The table below lists the band gap and effective electron mass of 14 crystals that contain aluminium, all calculated with r2SCAN+rVV10 in VASP. Structures were not relaxed in these runs but taken from a prior relaxation with PBE.

| crystal | band gap (eV) | electron mass (mₑ) |
|---|---|---|
| Al4Ga3As7 (R3m) | 1.213 | 0.1 |
| AlGaInP3 (P3m1) | 1.360 | 0.1 |
| Al6Sb3AsP2 (Cm) | 0.759 | 0.2 |
| AlInS3 (P6_3/mmc) | 1.527 | 0.2 |
| AlGaInN3 (Cm) | 1.526 | 0.2 |
| ScAlInN3 (Cm) | 2.132 | 0.3 |
| Al2GaInO6 (Cm) | 2.508 | 0.3 |
| AlGa4P5 (R3m) | 1.853 | 0.4 |
| YAl4N5 (I4/m) | 3.001 | 0.4 |
| LuAl2BiO6 (P4/mmm) | 3.235 | 0.4 |
| LaYAl2O6 (P4/mmm) | 3.610 | 0.5 |
| YScAl2O6 (P4/mmm) | 2.176 | 0.7 |
| LuScAl2O6 (P4/mmm) | 2.185 | 0.7 |
| LaScAl2O6 (I-42m) | 3.464 | 1.3 |

On the whole, crystals with a larger effective electron mass also have a larger band gap, though the trend is not strict. Comparing YScAl2O6 and LuAl2BiO6 shows an exception. The effective electron mass is larger for YScAl2O6 (0.7 mₑ) than for LuAl2BiO6 (0.4 mₑ). The band gap, however, is smaller for YScAl2O6 (2.176 eV) than for LuAl2BiO6 (3.235 eV). Another counter-example: although AlGa4P5 has a larger effective electron mass than Al2GaInO6 (0.4 mₑ and 0.3 mₑ respectively), its band gap is smaller, at 1.853 eV compared with 2.508 eV. The band gap ranges from 0.759 eV for Al6Sb3AsP2 up to 3.610 eV for LaYAl2O6. The 6 crystals that contain oxygen have a mean band gap of 2.863 eV, compared with 1.671 eV for the rest.